The table below lists shear modulus and phonon-limited resistivity at 300 K for 14 crystals that contain niobium. All values were calculated with r2SCAN in the unnamed code. Some of the crystals considered here exist only on paper, and calculations like these cannot show whether all of them can be made.

| crystal | structure | shear modulus (GPa) | resistivity from phonons at 300 K (μΩ cm) |
|---|---|---|---|
| NbC | NiAs type | 134.5 | 36.05 |
| HfNbN2 | P-6m2 | 174.5 | 34.83 |
| Ti2NbCN2 | P3m1 | 194.0 | 31.72 |
| TaNbCN | Pmm2 | 191.2 | 26.59 |
| NbW2C3 | P-6m2 | 220.9 | 25.99 |
| Nb2C | CdI2 type | 103.9 | 23.04 |
| TiNbAlC | P-6m2 | 123.3 | 23.01 |
| TiNb2C3 | P-3m1 | 209.4 | 22.85 |
| NbZn2 | cubic Laves | 97.8 | 21.75 |
| TaNbC2 | P-4m2 | 84.0 | 17.55 |
| ZrNbMo2 | Heusler | 32.5 | 12.93 |
| Nb2Mo | P-3m1 | 54.6 | 9.03 |
| TaNbMo2 | Heusler | 79.2 | 4.58 |
| Nb3W5 | Im-3m | 102.3 | 3.92 |

As a general tendency, the shear modulus is higher in crystals whose phonon-limited resistivity at 300 K is higher. For NbC and NbW2C3 the pattern is reversed: NbC leads in phonon-limited resistivity at 300 K (36.05 μΩ cm against 25.99 μΩ cm), yet its shear modulus is lower (134.5 GPa against 220.9 GPa). The shear modulus ranges from 32.5 GPa for ZrNbMo2 to 220.9 GPa for NbW2C3. On average, the shear modulus is 55.4 GPa for the 3 crystals that contain molybdenum and 148.7 GPa for the others.